Elastic constant C11, bulk modulus, volume per atom and Young's modulus computed for a set of crystals of space group F-43m

Below are the calculated elastic constant C11, bulk modulus, volume per atom and Young's modulus of 16 crystals of space group F-43m. The calculations used PET-OMat-S as implemented in UPET 0.3.1.

```
crystal    C11 (GPa)  bulk modulus (GPa)  volume per atom (Å³)  Young's modulus (GPa)
MoTeS             81                63.7                 22.67                   53.0
TiCo4Mo          314               196.1                 12.06                  271.8
Cr4AlS8          136                75.7                 16.19                  127.7
GdScIr4          276               199.7                 17.65                  203.7
LaGdAu4          104                87.6                 22.35                   25.9
TiNiWMo          245               196.7                 14.72                  166.8
Ge7Sn8C           74                49.5                 28.12                   68.4
ErNi4Re          231               161.5                 13.48                  123.0
ZnCo4NiS8        158               107.8                 15.26                  100.2
LaNdCrGa6        145                67.9                 19.95                   75.8
LiLu4InS8         81                56.2                 24.00                   63.1
LuYCo4           133               100.8                 14.94                   78.5
TaCo4Mo          353               214.3                 12.29                  296.8
TiSiO4           135               111.9                 20.97                   73.3
LiInCuAu          86                79.5                 15.94                   61.8
LaScIr4          249               187.7                 18.21                  163.0
```

The highest elastic constant C11 in the table belongs to TaCo4Mo (353 GPa), the lowest to Ge7Sn8C (74 GPa). There is a general tendency for a higher elastic constant C11 to go with a higher Young's modulus.

The tendency does not hold for LaGdAu4 and Ge7Sn8C. Although the elastic constant C11 of LaGdAu4 is higher (104 GPa compared with 74 GPa), its Young's modulus of 25.9 GPa is lower than the 68.4 GPa of Ge7Sn8C. The mean elastic constant C11 is 248 GPa for the 4 crystals that contain molybdenum and 151 GPa for all other entries.